Mean nearest-neighbour distance and surface energy in a set of films with (110) faces that contain copper

The table below lists mean nearest-neighbour distance and surface energy for 7 films with (110) faces that contain copper, calculated with MACE-MPA-0 in MACE.

| crystal | crystal structure | film | mean nearest-neighbour distance (Å) | surface energy (J/m²) |
|---|---|---|---|---|
| Al2CuRu(110) | P4/mmm | 10.7 Å | 2.550 | 1.60 |
| NiCuSe2S2(110) | P2/m | 5.8 Å | 2.295 | 0.17 |
| NiCu2Ag(110) | P4mm | 7.6 Å | 2.496 | 1.23 |
| Al7Cu(110) | Pmmm | 9.1 Å | 2.737 | 0.73 |
| NiCu(110) | P4/nmm | 5.3 Å | 2.466 | 1.90 |
| TiNiCu(110) | I4mm | 11.1 Å | 2.486 | 1.70 |
| ZnCu3(110) | Pmmm | 6.3 Å | 2.565 | 1.04 |

The surface energy is highest for NiCu(110), with 1.90 J/m², and lowest for NiCuSe2S2(110), with 0.17 J/m². In this table I see no clear relation between surface energy and mean nearest-neighbour distance.